## Crystals that contain carbon: density and mean nearest-neighbour distance

Below are density and mean nearest-neighbour distance for 9 crystals that contain carbon, as obtained from calculations with HISS in the unnamed code. The column for mean atomic mass is computed from the formula alone.

| crystal | structure | density (g/cm³) | mean atomic mass (u) | mean nearest-neighbour distance (Å) |
|---|---|---|---|---|
| Ti3C2N | I4/mmm | 5.218 | 30 | 2.1182 |
| Ti4C3O | Cmmm | 5.180 | 30 | 2.1118 |
| Ti5C2N3 | P-6m2 | 5.144 | 31 | 2.1387 |
| VC | rock salt | 6.128 | 31 | 2.0432 |
| Co2C | Pnnm | 8.480 | 43 | 1.8492 |
| Nb2VCN2 | I4/mmm | 7.525 | 46 | 2.0673 |
| Zr5C2N3 | P-6m2 | 6.891 | 52 | 2.3170 |
| TaNbCN | R3m | 11.551 | 75 | 2.1703 |
| Hf3C2N | I4/mmm | 13.105 | 96 | 2.2837 |

- The density ranges from 5.144 g/cm³ for Ti5C2N3 to 13.105 g/cm³ for Hf3C2N.
- Density and mean atomic mass tend to move together here. Crystals with a higher density mostly show a higher mean atomic mass.
- Ti3C2N and Ti5C2N3 do not follow this tendency. Ti3C2N has the higher density (5.218 g/cm³ against 5.144 g/cm³), but its mean atomic mass is lower (30 u against 31 u).
- The conversion is fixed: mean atomic mass in u, divided by volume per atom in Å³, multiplied by 1.6605, yields the density in g/cm³.
- The mean density is 5.181 g/cm³ among the 3 crystals that contain titanium and 8.947 g/cm³ among the rest.